For 6 crystals of space group I-42d, the minimum direct gaps were calculated with TASK using GPAW, and the results are collected in the following table. Before these calculations, the structures had been relaxed with PBE. The column for mean atomic mass comes from the chemical formula alone and not from the calculations.

```
crystal  minimum direct gap (eV)  mean atomic mass (u)
AlCuSe2                      2.1                  62.1
AlCuTe2                      2.2                  86.4
AlCuS2                       2.8                  38.7
ZnBeO2                       4.0                  26.6
ZnBeSe2                      4.0                  58.1
ZnBeS2                       4.4                  34.6
```

Crystals with a higher mean atomic mass tend to have a smaller minimum direct gap, although the relation is not strict. The comparison of AlCuTe2 with AlCuSe2 runs against this pattern. Although AlCuTe2 has a higher mean atomic mass (86.4 u versus 62.1 u), its minimum direct gap of 2.2 eV is larger than that of AlCuSe2 (2.1 eV). The mean minimum direct gap is 4.1 eV among the 3 crystals that contain beryllium and 2.4 eV among those that do not. Among the crystals in the table, ZnBeS2 has the largest minimum direct gap, at 4.4 eV, and AlCuSe2 the smallest, at 2.1 eV. Exchanging one element for its heavier neighbour in the same group does not shift the minimum direct gap consistently, as the series AlCuS2 2.8 eV, AlCuSe2 2.1 eV, AlCuTe2 2.2 eV shows.